### Young's modulus and maximum zone-centre phonon frequency without LO shift in crystals that contain nitrogen

Calculations with PBEsol+D3(BJ) in SIESTA 5.4.2 give the Young's modulus and maximum zone-centre phonon frequency without LO shift of the 9 crystals that contain nitrogen shown in the table.

```json
[
  {"crystal": "In3AsPN (Imm2)", "Young's modulus (GPa)": 79.5, "max. phonon at Γ, no LO shift (cm⁻¹)": 415.7},
  {"crystal": "Al3P2N (P3m1)", "Young's modulus (GPa)": 126.8, "max. phonon at Γ, no LO shift (cm⁻¹)": 672.7},
  {"crystal": "Ga3AsPN (Imm2)", "Young's modulus (GPa)": 132.1, "max. phonon at Γ, no LO shift (cm⁻¹)": 465.2},
  {"crystal": "Al2PN (P3m1)", "Young's modulus (GPa)": 139.9, "max. phonon at Γ, no LO shift (cm⁻¹)": 652.7},
  {"crystal": "MgSnN2 (P3m1)", "Young's modulus (GPa)": 141.4, "max. phonon at Γ, no LO shift (cm⁻¹)": 659.3},
  {"crystal": "AlGaPN (R3m)", "Young's modulus (GPa)": 146.7, "max. phonon at Γ, no LO shift (cm⁻¹)": 544.5},
  {"crystal": "MgGeN2 (R3m)", "Young's modulus (GPa)": 172.0, "max. phonon at Γ, no LO shift (cm⁻¹)": 821.0},
  {"crystal": "MgGeN2 (P3m1)", "Young's modulus (GPa)": 175.5, "max. phonon at Γ, no LO shift (cm⁻¹)": 818.8},
  {"crystal": "GaN (wurtzite)", "Young's modulus (GPa)": 255.9, "max. phonon at Γ, no LO shift (cm⁻¹)": 694.2}
]
```

MgGeN2 (R3m) has the highest maximum zone-centre phonon frequency without LO shift in the table, at 821.0 cm⁻¹, and In3AsPN the lowest, at 415.7 cm⁻¹. Young's modulus and maximum zone-centre phonon frequency without LO shift tend to rise together, a higher Young's modulus mostly going with a higher maximum zone-centre phonon frequency without LO shift. Although the Young's modulus of AlGaPN is higher than that of Al3P2N (146.7 GPa against 126.8 GPa), its maximum zone-centre phonon frequency without LO shift is lower (544.5 cm⁻¹ against 672.7 cm⁻¹). The tendency likewise fails for GaN and MgGeN2 (R3m), since GaN combines the higher Young's modulus, 255.9 GPa against 172.0 GPa, with a lower maximum zone-centre phonon frequency without LO shift, 694.2 cm⁻¹ against 821.0 cm⁻¹. For the 5 crystals that contain phosphorus, the mean maximum zone-centre phonon frequency without LO shift is 550.2 cm⁻¹, against 748.3 cm⁻¹ for the others.